**Outward shift of the neighbours and maximum shift of a host atom of magnesium vacancies from calculation**

For 12 magnesium vacancies, the outward shift of the neighbours and maximum shift of a host atom given below were calculated with MACE-MPA-0 using MACE.

```
crystal     crystal structure                                                               defect  mean outward shift of neighbours (Å)  max. shift of a host atom (Å)
CaMgO4                 P2_1/c                                         Mg vacancy, cell of 23 atoms                                 0.208                          0.257
Mg2SiGeO6                  R3                           Mg vacancy (site 2 of 2), cell of 39 atoms                                 0.074                          0.206
MgTe                 wurtzite                                         Mg vacancy, cell of 35 atoms                                -0.119                          0.134
MgNiH2                 P4/mmm  Mg vacancy, +1% biaxial strain in the (001) plane, cell of 31 atoms                                -0.108                          0.148
MgCdCl4                     –                                  Mg vacancy, sheet, cell of 23 atoms                                 0.254                          0.535
Mg2ZnO3                  C2/m                           Mg vacancy (site 1 of 3), cell of 35 atoms                                 0.149                          0.169
Mg3FeB8                  Cmmm                           Mg vacancy (site 2 of 2), cell of 23 atoms                                -0.003                          0.082
Mg4MnO5                  R-3m                           Mg vacancy (site 1 of 2), cell of 39 atoms                                 0.214                          0.348
KMgAs                    Pmmn  Mg vacancy, −3% biaxial strain in the (100) plane, cell of 23 atoms                                 0.150                          0.207
Mg6Te2SeS3               Pmm2                           Mg vacancy (site 2 of 6), cell of 23 atoms                                 0.086                          0.187
Mg3Zn4CdO8                 Pm                           Mg vacancy (site 3 of 3), cell of 31 atoms                                 0.216                          0.481
MgRuSn4                I4/mcm                                         Mg vacancy, cell of 23 atoms                                -0.065                          0.113
```

The maximum shift of a host atom and the outward shift of the neighbours tend to rise together: a larger maximum shift of a host atom usually means a larger outward shift of the neighbours. For the Mg vacancy in Mg2SiGeO6 and the Mg vacancy in Mg2ZnO3, the maximum shift of a host atom is 0.206 Å and 0.169 Å, and the outward shift of the neighbours is 0.074 Å and 0.149 Å. Here the crystal with the larger maximum shift of a host atom has the smaller outward shift of the neighbours, against the tendency. Another exception is the Mg vacancy in MgTe compared with the Mg vacancy in Mg3FeB8. Although the Mg vacancy in MgTe has the larger maximum shift of a host atom, 0.134 Å against 0.082 Å for the Mg vacancy in Mg3FeB8, it has a smaller outward shift of the neighbours: -0.119 Å against -0.003 Å. The 5 crystals that contain oxygen have a mean outward shift of the neighbours of 0.172 Å, the others one of 0.028 Å.